# Crystals that contain vanadium compared by maximum atomic spin moment, volume per atom and formation energy

This table gives calculated maximum atomic spin moment, volume per atom and formation energy of 21 crystals that contain vanadium. The calculations were done with PBE+U in VASP 6.6.1.

| crystal | max. spin moment of an atom (μB) | volume per atom (Å³) | formation energy (eV/atom) |
|---|---|---|---|
| V2FeO3F6 (C2) | 4.4 | 13.27 | -2.58 |
| Ca2VFeO6 (C2/m) | 4.3 | 11.27 | -2.68 |
| NaV2CrO7 (P2/c) | 2.9 | 12.89 | -2.33 |
| Rb2Nb4V2O13 (C2/m) | 2.5 | 14.88 | -2.80 |
| KVRe2O8 (P-3m1) | 2.4 | 18.07 | -2.17 |
| Sr2V2MnO9 (P2_1) | 2.0 | 14.33 | -2.54 |
| V2NiO3F3 (Pc) | 1.9 | 11.35 | -2.50 |
| VAg2F5 (C2/c) | 1.9 | 14.97 | -2.24 |
| HfVF7 (P2_1) | 1.9 | 14.69 | -3.70 |
| VCuAgF6 (P4_2nm) | 1.8 | 13.71 | -2.27 |
| Mg3VNi3O8 (C2/m) | 1.8 | 10.09 | -2.21 |
| Cs2V2Al2O7 (Cm) | 1.6 | 19.85 | -2.59 |
| V2InO5 (Pmmn) | 1.6 | 12.86 | -2.18 |
| Ba2VRuO6 (Fmmm) | 1.1 | 12.95 | -2.54 |
| CsNaVO3 (Cmcm) | 1.1 | 16.40 | -2.26 |
| Ba4VO6 (R-3c) | 1.0 | 17.62 | -2.88 |
| SrV2F10 (C2) | 1.0 | 17.66 | -3.34 |
| VAuF6 (P4_2/mcm) | 0.0 | 14.24 | -2.24 |
| K2NaV3O9 (Pm) | 0.0 | 14.74 | -2.35 |
| Na3Ca2VO6 (Fddd) | 0.0 | 12.50 | -2.54 |
| BaV4In2O12 (I-4) | 0.0 | 19.01 | -2.30 |

Formation energy and volume per atom do not appear to be linked in any clear way here. KVRe2O8 has the highest formation energy in the table (-2.17 eV/atom), and HfVF7 has the lowest formation energy (-3.70 eV/atom). KVRe2O8 and V2InO5 have nearly the same formation energy (-2.17 eV/atom and -2.18 eV/atom) but clearly different volumes per atom (18.07 Å³ and 12.86 Å³).